# Density of states near the Fermi level and net spin moment per atom in films that contain platinum

The table lists the density of states near the Fermi level and net spin moment per atom of 13 films that contain platinum, all calculated with LDA in FLEUR. PBEsol supplies the relaxed structures on which these calculations rest.

```
crystal,crystal structure,film,DOS within 0.2 eV of the Fermi level (states/eV per atom),net moment per atom (μB)
CrPtSbP(10-10),–,"7 Å, P at the surface",0.652,0.744
MnAl2Pt3(110),–,"13 Å, Mn at the surface",0.509,0.689
CoPt(110),–,"8 Å, Co at the surface",1.537,1.100
NiPt2(0001),CdI2 type,19.4 Å,1.684,0.431
Ti2Co3Pt3(111),–,"8 Å, Pt at the surface",1.171,0.261
Ni2Pt(110),–,"8 Å, Pt at the surface",1.786,0.491
FeNi4Pt(110),–,"8 Å, Fe at the surface",1.200,0.970
FePt(110),–,"8 Å, Fe at the surface",1.209,1.627
Fe3NiPt(001),–,"13 Å, Pt at the surface",1.161,1.677
NiPt(110),P4/mmm,5.7 Å,1.904,0.401
MnCoPt2(110),–,"8 Å, Mn at the surface",1.325,1.572
MnPt3(111),Cu3Au type,20.1 Å,0.964,1.028
Fe3Pt(111),–,"11 Å, Fe at the surface",1.448,1.946
```

Fe3Pt(111) has the largest net spin moment per atom in the table, 1.946 μB, and Ti2Co3Pt3(111) has the smallest net spin moment per atom, 0.261 μB. Here the net spin moment per atom gives no clear guide to the density of states near the Fermi level. The 4 crystals that contain iron have a mean net spin moment per atom of 1.555 μB, while the others average 0.746 μB.